**Results for crystals of space group R3m: density and basal-plane lattice thermal conductivity at 300 K**

Calculated density and basal-plane lattice thermal conductivity at 300 K for 7 crystals of space group R3m are given in the table. The calculations used PBEsol as implemented in the unnamed plane-wave code. For clarity, the mean atomic mass is derived from the formula and is not a calculated result.

| crystal | mean atomic mass (u) | density (g/cm³) | basal-plane lattice thermal conductivity at 300 K (W/(m K)) |
|---|---|---|---|
| GaAl3N4 | 25.8 | 4.0 | 156.61 |
| Al7As6P | 47.8 | 3.5 | 51.02 |
| Si7Sn | 39.4 | 3.0 | 47.44 |
| Ga7As6P | 69.2 | 5.2 | 30.19 |
| In7As6P | 91.7 | 5.5 | 18.92 |
| Hg5Te4Se | 159.2 | 7.9 | 1.46 |
| CdPb3Te2Se2 | 143.4 | 8.2 | 0.79 |

At the upper end of the basal-plane lattice thermal conductivity at 300 K values is GaAl3N4 with 156.61 W/(m K). At the lower end is CdPb3Te2Se2 with 0.79 W/(m K). Crystals with a higher basal-plane lattice thermal conductivity at 300 K tend to have a lower mean atomic mass, although the trend is not strict. Compare Al7As6P with Si7Sn. The basal-plane lattice thermal conductivity at 300 K is 51.02 W/(m K) for Al7As6P and 47.44 W/(m K) for Si7Sn, so it is higher for Al7As6P, yet the mean atomic mass of Al7As6P, 47.8 u, is higher than the 39.4 u of Si7Sn.